Summary of elastic constant C12 and Young's modulus across crystals of four elements

This table holds elastic constant C12 and Young's modulus of 13 crystals of four elements, each computed with PET-OMAD-S+D3(BJ) using UPET.

```
crystal,structure,C12 (GPa),Young's modulus (GPa)
ScBi2SbS6,R3m,31.2,63.9
AlGa2As2P,I-4m2,32.9,98.0
Al2BSb2As,I-4m2,33.5,92.0
MgZn5Te3S3,P3m1,49.3,63.6
Ga4SbAs2P,P-42m,50.5,94.9
MgZn2SeS2,P3m1,51.1,62.5
Zn2Cd4Se3S3,P3m1,51.7,50.2
Li2NbBiO6,R3,79.5,125.7
Li2BiAsO6,R3,95.6,100.0
Sc2AlGaN4,P3m1,123.2,157.9
Y2ScGaN4,R-3m,136.3,223.4
Y2ScGaN4,R3m,136.9,230.2
Y2Al2Ga3N7,R3m,146.4,292.1
```

As a rule, though not without exceptions, a crystal with a higher elastic constant C12 also has a higher Young's modulus. Zn2Cd4Se3S3 and AlGa2As2P run against this: Zn2Cd4Se3S3 has the higher elastic constant C12 (51.7 GPa against 32.9 GPa), yet its Young's modulus is lower, 50.2 GPa against 98.0 GPa.